Computed formation energy and longitudinal speed of sound for a set of crystals of four elements

The following table gives the formation energy and longitudinal speed of sound of 12 crystals of four elements, as calculated in UPET with PET-OMAD-S.

```
crystal     structure  formation energy (eV/atom)  longitudinal speed of sound (km/s)
Mg2CdHg3S6         Cm                     -0.6683                               3.796
Ga2CuAgSe4         P1                     -0.3777                               3.872
SrBiAsS6         P312                     -0.3198                               3.922
MgZnGe2As4        I-4                     -0.1688                               4.522
Ta3Nb3GaPt         R3                     -0.3152                               4.598
ZrHf2AlN       Cmc2_1                     -1.0559                               4.969
Ta3NbCN3           Cm                     -0.6745                               5.362
ScAl2B5As8         Cm                      0.0486                               5.430
TiTaSiC3         C222                     -0.0155                               6.576
Si3GeSnC3          C2                      0.2405                               7.649
Y3Sc2Al3N8         Cm                     -1.5519                               8.054
YSc2AlN4          R3m                     -1.7536                               8.664
```

The longitudinal speed of sound ranges from 3.796 km/s for Mg2CdHg3S6 to 8.664 km/s for YSc2AlN4. No consistent pattern links the formation energy to the longitudinal speed of sound here. Splitting the table by whether the crystals contain scandium gives 3 crystals with a mean longitudinal speed of sound of 7.383 km/s, and a mean of 5.030 km/s for the rest.